Results for crystals that contain indium: density, mean nearest-neighbour distance and minimum direct gap

WC calculations in SIESTA give the density, mean nearest-neighbour distance and minimum direct gap shown below for 6 crystals that contain indium. Unlike the other columns, the mean atomic mass follows from the formula alone.

<table>
<tr><th>crystal</th><th>density (g/cm³)</th><th>mean nearest-neighbour distance (Å)</th><th>mean atomic mass (u)</th><th>minimum direct gap (eV)</th></tr>
<tr><td>Al4In2As3P3 (Cm)</td><td>3.8</td><td>2.4329</td><td>54.60</td><td>1.5</td></tr>
<tr><td>GaInP2 (R3m)</td><td>4.4</td><td>2.4186</td><td>61.62</td><td>0.7</td></tr>
<tr><td>ScInO3 (R-3)</td><td>5.6</td><td>2.0771</td><td>41.55</td><td>3.2</td></tr>
<tr><td>ScIn5N6 (P31m)</td><td>6.2</td><td>2.1393</td><td>58.59</td><td>0.7</td></tr>
<tr><td>InCuO2 (P6_3/mmc)</td><td>6.3</td><td>1.9237</td><td>52.59</td><td>0.6</td></tr>
<tr><td>InCuO2 (R-3m)</td><td>6.3</td><td>1.9195</td><td>52.59</td><td>0.6</td></tr>
</table>

Broadly, a crystal with a larger mean nearest-neighbour distance has a lower density. One case against the tendency is ScIn5N6 versus ScInO3: mean nearest-neighbour distance 2.1393 Å against 2.0771 Å, but density 6.2 g/cm³ against 5.6 g/cm³, so the density of ScIn5N6 is higher. For the 3 entries that contain oxygen, the mean density comes to 6.1 g/cm³, compared with 4.8 g/cm³ for the rest.